### Work function and mean nearest-neighbour distance of films that contain tellurium: calculated values

Calculations with PBEsol in VASP gave the work function and mean nearest-neighbour distance for 7 films that contain tellurium, which are tabulated below.

| crystal | crystal structure | film | work function (eV) | mean nearest-neighbour distance (Å) |
|---|---|---|---|---|
| HgTe(100) | I-4m2 | 11.8 Å | 4.5 | 2.9994 |
| Sb2Te3(010) | Immm | 6.3 Å | 4.1 | 2.8464 |
| TlMo3Te3(0001) | P6_3/m | 11.4 Å | 4.6 | 2.7856 |
| PdTe2(001) | Pa-3 | 13.1 Å | 4.6 | 2.6905 |
| PtTe(11-20) | R-3m | 6.0 Å | 4.6 | 2.5767 |
| PtTeSe(010) | P2_1/m | 7.8 Å | 5.1 | 2.4895 |
| Ni3Te2(010) | P2_1/m | 3.7 Å | 4.7 | 2.3721 |

The work function ranged from 4.1 eV for Sb2Te3(010) to 5.1 eV for PtTeSe(010). The work function tended to fall as the mean nearest-neighbour distance rose. Against this tendency, the mean nearest-neighbour distance of HgTe(100) (2.9994 Å) exceeded that of Sb2Te3(010) (2.8464 Å), while the work function of HgTe(100), at 4.5 eV, was larger than that of Sb2Te3(010), at 4.1 eV.